Data for point defects in crystals that contain oxygen: calculated change in volume per atom and distance to the site's neighbours

Listed here are 12 point defects in crystals that contain oxygen with their change in volume per atom and distance to the site's neighbours. These are calculated values, obtained with PBE+D3(BJ) in VASP, not measurements.

| crystal | crystal structure | defect | change in volume (%) | mean distance to neighbours (Å) |
|---|---|---|---|---|
| ZnAu2SiO4 | P-3m1 | 6.25% N | -4.92 | 1.853 |
| V2O5 | Pmmn | 10% N | -2.26 | 1.682 |
| CdSn5O6 | Pm | 8.33% N | -0.82 | 2.194 |
| CrO3 | Ama2 | 4.17% N | -0.75 | 1.618 |
| Ti2CO2 | I-4m2 | P-doped, cell of 25 atoms | -0.20 | 2.502 |
| NiO2 | P-3m1 | Au-doped, −0.5% biaxial strain in the (0001) plane, cell of 27 atoms | 0.28 | 2.005 |
| AlInO3 | R3m | 4.76% N | 0.43 | 1.906 |
| ZnAl2SiO6 | P-3m1 | Nb-doped, cell of 40 atoms | 1.75 | 2.089 |
| WMoO4 | P-6m2 | Bi-doped, cell of 24 atoms | 4.97 | 2.291 |
| PtIrO4 | P-3m1 | 6.25% Cl, −1.6% biaxial strain in the (0001) plane | 5.04 | 2.388 |
| NaInO2 | R-3m | 14.3% Pb | 5.18 | 2.511 |
| PtO2 | CdI2 type | Br-doped, cell of 27 atoms | 11.56 | 2.466 |

The change in volume per atom and the distance to the site's neighbours tend to go together here. Where the change in volume per atom is larger, the distance to the site's neighbours is mostly larger as well. AlInO3 with 4.76% N and CdSn5O6 with 8.33% N show an exception. The change in volume per atom is larger for AlInO3 with 4.76% N (0.43 %, against -0.82 % for CdSn5O6 with 8.33% N), yet the distance to the site's neighbours of AlInO3 with 4.76% N is smaller: 1.906 Å against 2.194 Å. The same departure from the tendency also appears for Nb-doped ZnAl2SiO6 and P-doped Ti2CO2: the change in volume per atom of Nb-doped ZnAl2SiO6 is larger (1.75 % versus -0.20 %), but its distance to the site's neighbours is smaller, at 2.089 Å compared with 2.502 Å. Among these crystals the change in volume per atom is largest for Br-doped PtO2 and smallest for ZnAu2SiO4 with 6.25% N, with values of 11.56 % and -4.92 %.